The values of formation energy, Poisson's ratio and Young's modulus in the table come from SevenNet-0 calculations in SevenNet on 9 crystals that contain tin.

\begin{tabular}{lrrr}
\hline
crystal & formation energy (eV/atom) & Poisson's ratio & Young's modulus (GPa) \\
\hline
CuAgHgSnSe4 (Aem2) & -0.228 & 0.42 & 22.37 \\
CdSnP2 (Amm2) & -0.068 & 0.38 & 35.38 \\
Zn2SiSnAs4 (Ama2) & -0.162 & 0.38 & 38.41 \\
SnO2 (I4\_1/amd) & -1.624 & 0.37 & 108.72 \\
Zr10Al3Sn3 (P-62m) & -0.484 & 0.35 & 84.24 \\
RbTlSnF6 (P3m1) & -2.487 & 0.34 & 21.38 \\
SiGeSn2O8 (P2) & -1.864 & 0.30 & 252.23 \\
Na8GeSnO6 (P1) & -1.450 & 0.27 & 42.92 \\
Si2GeSnO8 (P-1) & -2.076 & 0.26 & 327.46 \\
\hline
\end{tabular}

Of all entries, CdSnP2 has the highest formation energy, at −0.068 eV/atom, and RbTlSnF6 has the lowest, at −2.487 eV/atom. Where the formation energy is higher, the Poisson's ratio is usually higher too. Na8GeSnO6 and RbTlSnF6 run against this tendency: Na8GeSnO6 has the higher formation energy of the two (−1.450 eV/atom against −2.487 eV/atom), yet its Poisson's ratio, 0.27, is lower than that of RbTlSnF6, 0.34. For the 4 crystals that contain oxygen, the mean formation energy is −1.754 eV/atom, while the remaining crystals average −0.686 eV/atom.